Minimum direct gap and effective electron mass of crystals of space group Pmn2_1, calculated values

This brief covers 8 crystals of space group Pmn2_1. Their minimum direct gap and effective electron mass, as listed in the table, were calculated with r2SCAN in VASP. Mean atomic mass is included as a quantity fixed by the formula, independent of the calculations.

```
crystal    minimum direct gap (eV)  electron mass (mₑ)  mean atomic mass (u)
YTi2AuO6                      1.54                2.11                 47.76
WSnO5                         1.51                0.72                 54.65
InHO2                         2.54                0.26                 36.96
AlHO2                         6.94                0.40                 15.00
GaHO2                         4.05                0.31                 25.68
GaAgHg2S4                     0.60                0.09                 88.38
GaInSeS                       1.95                0.42                 73.89
Mg2GaAgS4                     2.82                0.24                 44.31
```

In terms of minimum direct gap, AlHO2 (6.94 eV) and GaAgHg2S4 (0.60 eV) mark the two ends of the range. Mean atomic mass and minimum direct gap broadly run against each other in this set, with a higher mean atomic mass usually matched by a smaller minimum direct gap. The tendency does not hold for GaInSeS compared with YTi2AuO6. Although the mean atomic mass of GaInSeS is higher, 73.89 u as opposed to 47.76 u, its minimum direct gap of 1.95 eV is larger than the 1.54 eV of YTi2AuO6. For the 3 crystals that contain hydrogen, the minimum direct gap averages 4.51 eV. The remaining crystals average 1.68 eV. The minimum direct gap decreases monotonically along the series AlHO2 6.94 eV, GaHO2 4.05 eV, InHO2 2.54 eV, in which only one element changes down its group.